Surface energy and mean nearest-neighbour distance computed for a set of films with (001) faces that contain oxygen

For 18 films with (001) faces that contain oxygen, the surface energy and mean nearest-neighbour distance were calculated with MACE-MPA-0 using MACE, and the results are given below.

```
crystal,crystal structure,film,surface energy (J/m²),mean nearest-neighbour distance (Å)
Al2O3(001),C2/m,16.5 Å,1.35,1.787
AlGaO3(001),C2/m,16.7 Å,1.05,1.810
VO2(001),C2/m,12.3 Å,0.55,1.815
MgTi2O5(001),Cmcm,5.1 Å,1.17,1.828
IrWO4(001),P2_1/c,5.2 Å,0.99,1.873
MgNb2O5(001),Cmcm,4.9 Å,0.69,1.896
Ta2O5(001),C2/m,13.8 Å,0.81,1.905
GeSnO4(001),P2/c,7.6 Å,1.37,1.908
NbNO(001),P2_1/c,7.7 Å,1.13,1.941
Ti2O3(001),Pnma,12.3 Å,1.47,2.001
HfO2(001),P4_2/mnm,4.8 Å,2.24,2.003
ZrHfO4(001),P2_1,5.3 Å,1.95,2.004
SrRuO3(001),Pnma,11.1 Å,1.14,2.067
LaScO3(001),Pnma,8.5 Å,1.11,2.124
SrZrO3(001),Pnma,8.6 Å,1.08,2.146
LiInO2(001),I4_1/amd,7.1 Å,0.81,2.197
Sr2PdO3(001),Immm,12.7 Å,0.65,2.206
Ba2PdO3(001),Immm,13.2 Å,0.49,2.280
```

Comparing mean nearest-neighbour distance with surface energy for these crystals gave no clear tendency in either direction. The mean nearest-neighbour distance of Ti2O3(001) (2.001 Å) was close to that of HfO2(001) (2.003 Å). Their surface energy, however, was clearly different, at 1.47 J/m² and 2.24 J/m².